We calculated the volume per atom and Fermi velocity of 13 crystals of two elements with PBE+D4, using VASP 6.6.1. The results are summarized in the table.

| crystal | volume per atom (Å³) | mean Fermi velocity (×10⁵ m/s) |
|---|---|---|
| BiSb (wurtzite) | 40.42 | 3.419 |
| MgZn (WC type) | 18.08 | 10.756 |
| BiSe (rock salt) | 27.98 | 9.832 |
| SiC (WC type) | 8.88 | 10.799 |
| MgAg (CsCl type) | 17.90 | 12.863 |
| BiSb (rock salt) | 31.19 | 7.261 |
| GaAs (rock salt) | 18.67 | 9.586 |
| AlSb (NiAs type) | 22.93 | 8.339 |
| BiSb (NiAs type) | 31.62 | 7.350 |
| BiSb (zinc blende) | 43.44 | 5.576 |
| CuCl2 (R-3m) | 19.69 | 1.442 |
| GaSe (rock salt) | 20.10 | 10.100 |
| GaSe (NiAs type) | 20.43 | 8.777 |

- On the whole, the Fermi velocity and the volume per atom move in opposite directions: a higher Fermi velocity mostly goes with a smaller volume per atom.
- For BiSe and CuCl2, the relation is reversed. The Fermi velocity of BiSe is higher (9.832 ×10⁵ m/s against 1.442 ×10⁵ m/s), but its volume per atom is larger (27.98 Å³ against 19.69 Å³).
- The 5 crystals that contain antimony have a mean Fermi velocity of 6.389 ×10⁵ m/s, while the others have a mean of 9.269 ×10⁵ m/s.
- The Fermi velocity is highest for MgAg and lowest for CuCl2, with values of 12.863 ×10⁵ m/s and 1.442 ×10⁵ m/s.